Band gaps computed for crystals that contain arsenic

10 crystals that contain arsenic were calculated with B1WC in VASP. The table gives their band gaps. The crystal structures had been relaxed with r2SCAN before these calculations. The column of mean atomic mass was taken from the formulas, not computed.

```
crystal      structure  mean atomic mass (u)  band gap (eV)
Al2InAsP2           Cm                 50.94          2.265
MgSiAs2          I-42d                 50.56          1.896
ZnSiAs2          I-42d                 60.83          1.851
Al2BAsP2         I-4m2                 33.61          1.581
Zn2Si2SbAs3         C2                 66.68          1.421
BAs               R-3m                 42.87          1.004
In3AsP2          I-4m2                 80.22          0.950
Ga2InAs3          Imm2                 79.84          0.825
In6SbAsP4         C222                 84.12          0.742
AlGa4In3As8         Pm                 78.11          0.660
```

Al2InAsP2 has the largest band gap in the table, 2.265 eV, and AlGa4In3As8 the smallest, 0.660 eV. Crystals with a higher mean atomic mass mostly have a smaller band gap.

Al2InAsP2 and Al2BAsP2 go against this: Al2InAsP2 has the higher mean atomic mass (50.94 u against 33.61 u), yet its band gap is larger, 2.265 eV against 1.581 eV. 3 entries contain silicon. Their band gap averages 1.723 eV, compared with 1.147 eV for the others.